## Table of lattice parameter b and lattice parameter a for crystals of space group C222 that contain oxygen

Calculations with LDA in VASP give the lattice parameter b and lattice parameter a of the 8 crystals of space group C222 that contain oxygen shown in the table.

| crystal | b (Å) | a (Å) |
|---|---|---|
| NbW3O8 | 8.231 | 5.585 |
| Nb3WO8 | 8.483 | 5.614 |
| Nb3VO8 | 8.542 | 5.556 |
| NbV3O8 | 9.299 | 5.322 |
| HfTi3O8 | 9.754 | 5.360 |
| ZrHfTi2O8 | 10.012 | 5.453 |
| ZrGe2O6 | 10.178 | 5.409 |
| Zr3HfO8 | 10.550 | 5.612 |

Here lattice parameter b gives no clear indication of lattice parameter a.